**Band gap, mean nearest-neighbour distance, formation energy and effective electron mass of crystals of space group I-4m2**

Here are 12 crystals of space group I-4m2. For each I give the band gap, mean nearest-neighbour distance, formation energy and effective electron mass as I calculated them at the LDA level with VASP.

| crystal | band gap (eV) | mean nearest-neighbour distance (Å) | formation energy (eV/atom) | electron mass (mₑ) |
|---|---|---|---|---|
| Al2InSb2As | 0.4 | 2.596 | -0.18 | 0.05 |
| Ga5SbAs2P2 | 0.5 | 2.408 | -0.28 | 0.06 |
| MgCd4SeS4 | 1.1 | 2.491 | -0.81 | 0.13 |
| Cd4SnSeS4 | 0.5 | 2.543 | -0.52 | 0.17 |
| HfGe2SnO8 | 2.5 | 1.817 | -2.44 | 0.30 |
| HfSiGeSnO8 | 2.5 | 1.751 | -2.77 | 0.35 |
| GaB2PN2 | 0.8 | 1.760 | -0.53 | 0.40 |
| ZrGeO4 | 3.2 | 1.916 | -2.84 | 0.60 |
| Th2SiGeO8 | 4.4 | 1.803 | -3.45 | 0.66 |
| LuScNb2O8 | 3.5 | 1.882 | -3.33 | 0.99 |
| BaTiV2O8 | 1.4 | 1.813 | -2.75 | 1.09 |
| TaAlSi2O8 | 3.9 | 1.677 | -3.16 | 1.17 |

I get the largest effective electron mass for TaAlSi2O8 (1.17 mₑ) and the smallest effective electron mass for Al2InSb2As (0.05 mₑ). There is a loose tendency for crystals with a higher formation energy to have a smaller effective electron mass. An exception I noticed is GaB2PN2: its formation energy of -0.53 eV/atom is above the -2.44 eV/atom of HfGe2SnO8, but its effective electron mass, 0.40 mₑ, is larger than the 0.30 mₑ I get for HfGe2SnO8. Take HfSiGeSnO8 and BaTiV2O8: the formation energy hardly differs (-2.77 eV/atom against -2.75 eV/atom), while the effective electron mass goes from 0.35 mₑ to 1.09 mₑ. With LDA, calculated band gaps tend to come out smaller than measured ones.